## Calculated values of substitution energy, gap between filled and empty levels and maximum atomic spin moment for chlorine-doped crystals

Here we gather the calculated substitution energy, gap between filled and empty levels and maximum atomic spin moment of 7 chlorine-doped crystals. Every value was obtained with PBEsol using the unnamed code.

| crystal | crystal structure | defect | substitution energy (eV) | gap between filled and empty levels (eV) | max. spin moment of an atom (μB) |
|---|---|---|---|---|---|
| Na2SO4 | Fddd | Cl-doped, cell of 28 atoms | 3.1 | 0.81 | 0.15 |
| GeNi2O4 | spinel | Cl-doped, cell of 56 atoms | 3.0 | 0.00 | 1.56 |
| Hf2TiVO8 | Pm | Cl-doped, cell of 24 atoms | 2.5 | 0.07 | 1.16 |
| Ba2LaRuO6 | R-3 | Cl-doped, cell of 30 atoms | 1.2 | 0.00 | 1.55 |
| MgCu2SiSe4 | Pmn2_1 | Cl-doped, cell of 32 atoms | 0.7 | 0.11 | 0.24 |
| ZnCu2GeS4 | Pmn2_1 | Cl-doped, cell of 32 atoms | 0.7 | 0.05 | 0.17 |
| NiS2O8 | R3 | Cl-doped, cell of 33 atoms | 0.5 | 0.19 | 0.75 |

A general trend links the two properties, in that a larger maximum atomic spin moment usually comes with a smaller gap between filled and empty levels. Compare Cl-doped NiS2O8 with Cl-doped ZnCu2GeS4: Cl-doped NiS2O8 has the larger maximum atomic spin moment, 0.75 μB against 0.17 μB, while its gap between filled and empty levels of 0.19 eV is larger than the 0.05 eV of Cl-doped ZnCu2GeS4. Among the crystals in the table, 3 contain sulfur. Their mean maximum atomic spin moment is 0.36 μB, whereas the mean for the others is 1.13 μB. All defects are taken to be neutral, and the energies are given for atoms exchanged with the pure elements.